## Calculated distance to the site's neighbours, change in volume per atom and maximum atomic spin moment of point defects in crystals that contain cobalt

Calculated values (PBEsol, VASP 6.6.1) of the distance to the site's neighbours, change in volume per atom and maximum atomic spin moment are listed for 8 point defects in crystals that contain cobalt.

| crystal | crystal structure | defect | mean distance to neighbours (Å) | change in volume (%) | max. spin moment of an atom (μB) |
|---|---|---|---|---|---|
| Ti2Al3Co | P4mm | 8.33% Zn | 2.8175 | -0.371 | 0.35 |
| ZrCoNiSi2 | I-4m2 | Sc-doped, cell of 25 atoms | 2.9590 | 0.116 | 0.40 |
| TiCo2Sn | Heusler | 25% Ni | 2.6011 | 0.279 | 1.10 |
| Co2Cu | P-3m1 | Ni-doped, cell of 27 atoms | 2.4658 | -0.002 | 1.58 |
| Co7Ir3 | P3m1 | 14.3% Ni | 2.5599 | 0.123 | 1.68 |
| Co3O4 | Fd-3m | Zn-doped, cell of 28 atoms | 1.9389 | 0.742 | 2.22 |
| FeCo2Ni | P4/mmm | 25% Au | 2.5561 | 4.155 | 2.62 |
| Fe3Co2Ni7 | Pmmm | 7.14% Au | 2.5324 | 3.161 | 2.79 |

- Range of the change in volume per atom: from -0.371 % for Ti2Al3Co with 8.33% Zn to 4.155 % for FeCo2Ni with 25% Au.
- The change in volume per atom tends to be larger where the maximum atomic spin moment is larger.
- This does not hold for Ni-doped Co2Cu and Sc-doped ZrCoNiSi2. The maximum atomic spin moment of Ni-doped Co2Cu, 1.58 μB, exceeds the 0.40 μB of Sc-doped ZrCoNiSi2, but the change in volume per atom of Ni-doped Co2Cu is smaller: -0.002 % against 0.116 %.
- The 3 crystals that contain nickel have a mean change in volume per atom of 2.477 %, the others one of 0.154 %.